The following table gives calculated Fermi velocities for 10 crystals of space group P3m1. The calculations used PBE as implemented in FLEUR MaX-R8.1. The crystal structures were relaxed beforehand with PBEsol. The mean atomic mass is determined by the formula and is independent of the calculations.

```
crystal,mean atomic mass (u),mean Fermi velocity (×10⁵ m/s)
TaWC,125.6,6.8
In2SbN,91.4,4.8
NbMoN2,54.2,3.2
HfWN,125.4,6.4
B2SbN,39.3,4.3
InAuPtSn,156.4,8.8
TaMoN2,76.2,2.9
SiPbBi2,163.3,6.6
CrCdTeS,81.0,3.5
NbMoSiC,57.2,2.7
```

Of all entries, the highest Fermi velocity belongs to InAuPtSn (8.8 ×10⁵ m/s) and the lowest Fermi velocity to NbMoSiC (2.7 ×10⁵ m/s). Crystals with a higher Fermi velocity generally have a higher mean atomic mass as well. One departure from the trend concerns B2SbN and TaMoN2. The Fermi velocity is 4.3 ×10⁵ m/s for B2SbN and 2.9 ×10⁵ m/s for TaMoN2, while the mean atomic mass is 39.3 u and 76.2 u respectively, so the mean atomic mass of B2SbN is lower.